Computed values of effective electron mass and in-plane Young's modulus, single layers

Here you find 8 single layers, each with its effective electron mass and in-plane Young's modulus. These numbers come from PBEsol calculations run in the unnamed plane-wave code.

| crystal | electron mass (mₑ) | in-plane Young's modulus (N/m) |
|---|---|---|
| Ba3ICl5 | 0.5 | 16.5 |
| Bi2Se3 | 0.1 | 25.4 |
| Cd3ICl5 | 0.4 | 25.8 |
| In2SeS | 0.2 | 53.0 |
| ZrTiS6 | 0.6 | 88.0 |
| ZrS3 | 0.5 | 88.3 |
| MgTiO3 | 1.8 | 102.9 |
| CrBrO | 0.9 | 129.7 |

In most cases, the crystal with the higher in-plane Young's modulus also has the larger effective electron mass. In2SeS and Ba3ICl5 go against this tendency. With an in-plane Young's modulus of 53.0 N/m, In2SeS is above Ba3ICl5 (16.5 N/m), while the effective electron mass of In2SeS, 0.2 mₑ, is smaller than that of Ba3ICl5, 0.5 mₑ. MgTiO3 has the largest effective electron mass of all entries (1.8 mₑ), while Bi2Se3 has the smallest (0.1 mₑ).